Crystals of space group Cmc2_1 that contain sulfur: band gap and volume per atom

Below are band gap and volume per atom for 10 crystals of space group Cmc2_1 that contain sulfur. The values come from r2SCAN calculations run in the unnamed plane-wave code. The mean atomic mass is not a calculated result. It follows from the formula.

```
crystal    band gap (eV)  mean atomic mass (u)  volume per atom (Å³)
Ag2CS3             0.499                 53.99                  19.6
Ti2SN2             1.571                 31.16                  18.0
CdHg2SeS2          0.267                109.45                  26.9
CdHg2S3            0.429                101.63                  25.8
Zn2CdSeS2          2.013                 64.38                  22.3
MgCd2S3            2.307                 57.55                  24.5
CuPtAsS2           0.000                 79.53                  17.5
Ag2GeS3            0.941                 64.09                  22.4
Ag5SbS4            1.011                 78.94                  21.3
MgZn2S3            3.108                 41.87                  20.6
```

Sorting by band gap brings out an inverse trend. A larger band gap generally means a lower mean atomic mass. Zn2CdSeS2 and Ag2CS3 go against this. Zn2CdSeS2 has the larger band gap (2.013 eV against 0.499 eV), yet its mean atomic mass is higher: 64.38 u against 53.99 u. Likewise, MgCd2S3 does not follow the rule when set against Ti2SN2. Its band gap is larger (2.307 eV against 1.571 eV), but its mean atomic mass is higher (57.55 u against 31.16 u). Not all of these crystals need be possible to make, and such calculations do not settle it. Some exist only on paper.